## Density of states near the Fermi level and mean nearest-neighbour distance of crystals that contain fluorine

The table lists density of states near the Fermi level and mean nearest-neighbour distance for 9 crystals that contain fluorine. We compute every value with vdW-DF-cx, running SIESTA 5.4.2.

| crystal | DOS within 0.2 eV of the Fermi level (states/eV per atom) | mean nearest-neighbour distance (Å) |
|---|---|---|
| LiPtF6 (R-3) | 0.96 | 1.9337 |
| WMoN2F2 (P-6m2) | 1.22 | 2.1430 |
| ScVF6 (P-31m) | 0.84 | 1.9701 |
| TlCuF4 (R-3m) | 0.73 | 2.1659 |
| CsAgF3 (I4/mcm) | 0.28 | 2.3724 |
| InF (CsCl type) | 0.04 | 2.8459 |
| Ag3SF2 (Immm) | 0.33 | 2.3977 |
| Cs2AgPdF6 (Fm-3m) | 0.40 | 2.3086 |
| AgSiF6 (P-1) | 0.75 | 1.7778 |

WMoN2F2 has the highest density of states near the Fermi level in the table, 1.22 states/eV per atom, and InF has the lowest, 0.04 states/eV per atom. When the mean nearest-neighbour distance goes up, the density of states near the Fermi level mostly goes down. Not every pair follows it. WMoN2F2 has a mean nearest-neighbour distance of 2.1430 Å and AgSiF6 one of 1.7778 Å, but the density of states near the Fermi level of WMoN2F2 is 1.22 states/eV per atom, which is higher than the 0.75 states/eV per atom of AgSiF6. With 2.1430 Å for WMoN2F2 and 2.1659 Å for TlCuF4, the mean nearest-neighbour distance barely differs, yet we get 1.22 states/eV per atom and 0.73 states/eV per atom for the density of states near the Fermi level.